## Crystals of four elements: computed onset of strong absorption and reflectance at 589 nm

The table below gives the onset of strong absorption and reflectance at 589 nm of 9 crystals of four elements, all calculated with r2SCAN (shifted to the DD-RSH-CAM gap) in VASP 6.6.1.

| crystal | structure | onset of absorption above 10 per μm (eV) | reflectance at 589 nm (%) |
|---|---|---|---|
| BaHfSb2O8 | P-3m1 | 6.94 | 6.46 |
| BaHfAs2O8 | P-3m1 | 8.97 | 5.68 |
| Mg2SiSnAs4 | I-4 | 2.39 | 32.98 |
| BaHfP2O8 | P-3m1 | 9.21 | 4.98 |
| Li2TaBiO6 | R3 | 4.32 | 13.76 |
| TaNbAl2O8 | P2 | 6.36 | 11.38 |
| Sc2TaNbO8 | P2 | 6.57 | 12.07 |
| Sr2TaAlO6 | Fm-3m | 7.05 | 9.86 |
| BaHfN2O8 | P-3m1 | 8.27 | 6.09 |

The onset of strong absorption and the reflectance at 589 nm mostly run opposite: where the onset of strong absorption is higher, the reflectance at 589 nm tends to be lower. An exception is Sc2TaNbO8: its onset of strong absorption is higher than that of TaNbAl2O8 (6.57 eV against 6.36 eV), yet its reflectance at 589 nm is higher (12.07 % against 11.38 %).

Along BaHfN2O8 8.27 eV, BaHfP2O8 9.21 eV, BaHfAs2O8 8.97 eV, BaHfSb2O8 6.94 eV, where only one element moves down a group, the onset of strong absorption does not change in one direction. The mean onset of strong absorption is 8.35 eV for the 4 crystals that contain barium and 5.34 eV for the remainder.